The volume per atom and formation energy in this table were calculated for 13 crystals that contain fluorine with PBE+U. The calculations were run in VASP. Unlike the other columns, the mean atomic mass comes from the formula alone and not from the calculations.

\begin{tabular}{lrrr}
\hline
crystal & volume per atom (Å³) & mean atomic mass (u) & formation energy (eV/atom) \\
\hline
Na2MgVF7 (Imma) & 13.13 & 23.11 & -3.36 \\
KCo4F13 (I-4) & 12.30 & 28.99 & -2.18 \\
NaZrCoF7 (Cmcm) & 14.14 & 30.61 & -3.33 \\
NbCoF7 (P2\_1/m) & 14.96 & 31.65 & -2.98 \\
Li2MnPtF7 (Imma) & 13.58 & 36.08 & -2.43 \\
RbFeCuF5 (Imma) & 15.92 & 37.48 & -2.46 \\
CdFeF5 (P2\_1/c) & 14.64 & 37.61 & -2.58 \\
BaMnCoF7 (C2) & 13.95 & 38.42 & -3.09 \\
CsMnCuF6 (C2/c) & 16.53 & 40.60 & -2.59 \\
CsRb2Fe2F9 (P6\_3/mmc) & 18.31 & 41.89 & -2.88 \\
InNiF3 (cubic perovskite) & 14.12 & 46.10 & -2.13 \\
KMnTl2F6 (P-1) & 18.68 & 61.68 & -2.59 \\
CsVTl2F6 (R-3) & 22.78 & 70.66 & -2.75 \\
\hline
\end{tabular}

- Crystals with a higher mean atomic mass mostly also have a larger volume per atom.
- Not every pair follows the pattern. For BaMnCoF7 and NbCoF7, the mean atomic masses are 38.42 u and 31.65 u, so BaMnCoF7 has the higher mean atomic mass, yet the volumes per atom are 13.95 Å³ and 14.96 Å³, and the volume per atom of BaMnCoF7 is the smaller one.
- Likewise, InNiF3 has a higher mean atomic mass than RbFeCuF5 (46.10 u and 37.48 u), and yet the volume per atom of InNiF3, 14.12 Å³, is smaller than that of RbFeCuF5, 15.92 Å³.